### Crystals that contain nickel and their density and volume per atom

This table holds calculated values for 12 crystals that contain nickel. It gives their density and volume per atom. PBE in VASP was used.

| crystal | structure | density (g/cm³) | volume per atom (Å³) |
|---|---|---|---|
| LuCo4Ni | P-6m2 | 9.70 | 13.39 |
| NiAuSn2 | R3 | 9.99 | 20.49 |
| CsNiAs2Te7 | C2 | 5.15 | 36.17 |
| NiPdGe | P-62m | 9.54 | 13.79 |
| Fe3NiAs4 | Pm | 8.07 | 13.53 |
| CoNiSi | half-Heusler | 6.28 | 12.84 |
| NbNi6Mo | Pmm2 | 9.26 | 12.12 |
| YNi2Si2 | I4/mmm | 5.79 | 15.04 |
| NiSi3P4 | I-42m | 3.13 | 17.68 |
| NiSn | CsCl type | 8.90 | 16.55 |
| Ni3IrSi2Ge2 | I4mm | 8.98 | 13.16 |
| Al2Ga2Ni7 | P-6m2 | 7.31 | 12.48 |

- The density varies without a clear pattern as the volume per atom changes.
- Density is the mean atomic mass divided by the volume per atom. With mass in u and volume in Å³, multiply by 1.6605 to get g/cm³.
- The largest value of the density is 9.99 g/cm³, for NiAuSn2. The smallest is 3.13 g/cm³, for NiSi3P4.
- Mean density of the 4 crystals that contain silicon: 6.04 g/cm³. Mean density of the others: 8.49 g/cm³.